# A look at elastic constant C11, transverse speed of sound and elastic constant C13 across crystals that contain copper

Below you'll find the elastic constant C11, transverse speed of sound and elastic constant C13 of 12 crystals that contain copper. Everything was calculated in UPET at the PET-OMat-S level.

```
crystal     structure  C11 (GPa)  transverse speed of sound (km/s)  C13 (GPa)
CoNiCu           I4mm        307                               2.9     143.21
Fe2Co3Cu3       P-4m2        204                               2.8     139.41
TiVMnCu          P4mm        260                               2.6     138.89
Al5FeCu4       P4/mmm        168                               2.7     117.40
CoCu4            R-3m        255                               2.5      89.61
TiGa5Cu2       I4/mmm        151                               2.1      80.06
Ga4CuIr          I422        139                               1.7      79.11
Al10CuMo          R-3        144                               2.8      71.05
AlCu        NiAs type        154                               2.6      56.38
MgCd2CuS4        P3m1         78                               2.0      41.26
SrCuO2         P4/mmm        234                               3.4      38.78
CdCu2PbTe4      I-42m         53                               1.5      36.41
```

Roughly speaking, crystals with a higher elastic constant C11 tend to have a higher elastic constant C13 too. SrCuO2 and TiGa5Cu2 don't follow the trend. The elastic constant C11 of SrCuO2 is 234 GPa, that of TiGa5Cu2 151 GPa, yet SrCuO2 has the lower elastic constant C13: 38.78 GPa against 80.06 GPa. Of the crystals listed, 3 contain cobalt. Their elastic constant C11 averages 255 GPa, against 153 GPa for the remaining ones.